# Calculated mean nearest-neighbour distance and surface energy of films that contain molybdenum

Calculations with EAM, run in LAMMPS 22 Jul 2025, supply the mean nearest-neighbour distance and surface energy of the 8 films that contain molybdenum in the table.

| crystal | crystal structure | film | mean nearest-neighbour distance (Å) | surface energy (J/m²) |
|---|---|---|---|---|
| TiMo(100) | Cmmm | 11.1 Å | 2.759 | 2.02 |
| WMo2(001) | I4/mmm | 18.8 Å | 2.736 | 2.36 |
| TaW3Mo(010) | Fmm2 | 6.7 Å | 2.731 | 2.37 |
| Ta2W2Mo(010) | Cm | 4.5 Å | 2.705 | 2.27 |
| PdPt3Mo2(110) | Pmm2 | 9.0 Å | 2.687 | 1.93 |
| WMo6(11-20) | R-3 | 5.9 Å | 2.678 | 2.40 |
| W2Mo5(001) | C2/m | 10.5 Å | 2.677 | 2.57 |
| W2Mo3(100) | C2/m | 6.4 Å | 2.676 | 2.54 |

PdPt3Mo2(110) has the lowest surface energy of the set and W2Mo5(001) the highest, with 1.93 J/m² and 2.57 J/m². On the whole, the mean nearest-neighbour distance falls as the surface energy rises: where the surface energy is higher, the mean nearest-neighbour distance is mostly smaller. Compare WMo2(001) with PdPt3Mo2(110): the surface energy of WMo2(001), 2.36 J/m², exceeds that of PdPt3Mo2(110), 1.93 J/m², yet the mean nearest-neighbour distance of WMo2(001), 2.736 Å, is larger than the 2.687 Å of PdPt3Mo2(110).